# Table of elastic constant C33 and shear modulus for crystals of space group P4/mmm

Listed below are 11 crystals of space group P4/mmm. For each, the elastic constant C33 and shear modulus were calculated with PET-OMat-S, using UPET.

| crystal | C33 (GPa) | shear modulus (GPa) |
|---|---|---|
| TaRu6W | 387.02 | 135.7 |
| PdPtW6 | 314.14 | 98.5 |
| Co2Cu2N | 286.56 | 64.1 |
| FeCo2Cu | 205.23 | 76.7 |
| AlNiCu2 | 201.62 | 61.3 |
| InNiCu2 | 172.00 | 45.0 |
| SrYFe2O5 | 145.71 | 56.0 |
| CoNiSn2 | 124.50 | 8.0 |
| Ba2NbAlSe6 | 80.98 | 27.7 |
| In4NiAg | 73.86 | 25.5 |
| YPbBi2 | 66.37 | 13.0 |

The largest value of the elastic constant C33 is 387.02 GPa, for TaRu6W. The smallest is 66.37 GPa, for YPbBi2. In most cases, the crystal with the higher elastic constant C33 also has the higher shear modulus. Some pairs break this pattern. CoNiSn2 and In4NiAg go against this tendency. CoNiSn2 has the higher elastic constant C33 of the two (124.50 GPa against 73.86 GPa). Yet its shear modulus is lower (8.0 GPa against 25.5 GPa).